## Calculated density, Grüneisen parameter and transverse speed of sound of crystals of two elements

The table lists 12 crystals of two elements together with their density, Grüneisen parameter and transverse speed of sound. All values were calculated with PBEsol in VASP.

```
crystal    structure  density (g/cm³)  Grüneisen parameter at 300 K  transverse speed of sound (km/s)
Li3Al2          R-3m             1.56                           1.2                               4.8
Si3C5          P-43m             3.28                           0.8                               8.2
TiAl2           Cmcm             3.56                           1.5                               4.3
ScN         P6_3/mmc             3.71                           1.2                               4.4
Al3Ni          P-6m2             4.07                           1.9                               2.5
BaSi2         P4_332             4.35                           1.3                               2.8
Zr3Sn          Pm-3n             7.54                           1.6                               2.4
CaPd5         P6/mmm             9.06                           1.8                               2.6
ReSi           P2_13            13.16                           1.8                               2.8
Ta2Mo         I4/mmm            15.11                           1.7                               2.0
LaPt2    cubic Laves            15.14                           2.4                               2.2
Pt3Ru     Cu3Au type            19.54                           2.5                               2.5
```

For Si3C5 the transverse speed of sound is 8.2 km/s, the highest value in the table. For Ta2Mo it is 2.0 km/s, the lowest value. Compare any two crystals in the table. In most cases, the one with the higher density has the lower transverse speed of sound.

ReSi and Al3Ni run against this tendency. Although ReSi has the higher density (13.16 g/cm³, compared with 4.07 g/cm³ for Al3Ni), its transverse speed of sound of 2.8 km/s is higher than the 2.5 km/s of Al3Ni. Of the crystals in the table, 3 contain silicon. Their average transverse speed of sound is 4.6 km/s. For the remaining crystals the average is 3.1 km/s.